Below you'll find the mean nearest-neighbour distance, density of states near the Fermi level and formation energy of 7 crystals that contain tantalum. Everything was calculated in VASP at the r2SCAN+D3(BJ) level. Just to be clear, the mean atomic mass comes from the formula, not from the calculations.

```
crystal            mean nearest-neighbour distance (Å)  DOS within 0.2 eV of the Fermi level (states/eV per atom)  formation energy (eV/atom)  mean atomic mass (u)
TaPtTe2S2 (P2/m)                                2.5331                                                       0.60                       −0.53                   116
ZrTaSe4 (P-3m1)                                 2.6404                                                       0.41                       −1.21                    98
TaNbSeS3 (P3m1)                                 2.4883                                                       0.83                       −1.19                    75
TaNbTe2Se2 (P3m1)                               2.6606                                                       0.89                       −0.69                   114
TaMoTe2Se2 (P3m1)                               2.6290                                                       0.47                       −0.56                   115
HfTaSnTe6 (P3m1)                                2.8698                                                       0.42                       −0.47                   138
TaS2 (R-3m)                                     2.4648                                                       0.51                       −1.24                    82
```

- In most cases, a crystal with a higher formation energy also has a higher mean atomic mass.
- TaNbSeS3 and ZrTaSe4 don't follow the trend. The formation energy of TaNbSeS3 is −1.19 eV/atom, that of ZrTaSe4 −1.21 eV/atom, yet TaNbSeS3 has the lower mean atomic mass: 75 u against 98 u.
- Take the 4 crystals that contain tellurium: mean formation energy −0.56 eV/atom. The others: mean formation energy −1.21 eV/atom.
- The highest formation energy in the table belongs to HfTaSnTe6, at −0.47 eV/atom, and the lowest to TaS2, at −1.24 eV/atom.